The table that follows gathers 8 crystals of three elements together with their mean nearest-neighbour distance and formation energy. The values are not measured but calculated, with r2SCAN as implemented in the unnamed code. The mean atomic mass in the table is not a result of the calculations. It follows directly from the chemical formula.

| crystal | mean nearest-neighbour distance (Å) | mean atomic mass (u) | formation energy (eV/atom) |
|---|---|---|---|
| Ba5Br8Cl2 (P4/n) | 3.23 | 93 | -2.7280 |
| LaAl3Au (I4mm) | 2.68 | 83 | -0.7256 |
| Co2SiGe (P2_1) | 2.32 | 55 | -0.2373 |
| Hf2PC (R3m) | 2.25 | 100 | -0.6344 |
| Si2GeC (R3m) | 2.04 | 35 | 0.3381 |
| TiSiN (I-4m2) | 1.91 | 30 | -0.5895 |
| ReMoO6 (P42_12) | 1.83 | 47 | -1.8860 |
| BAsO4 (I-4) | 1.50 | 25 | -1.8269 |

No crystal in the table exceeds Si2GeC in formation energy (0.3381 eV/atom), and none falls below Ba5Br8Cl2 (-2.7280 eV/atom). The formation energy gives little indication of the mean atomic mass here. The two do not appear to be related in any clear way.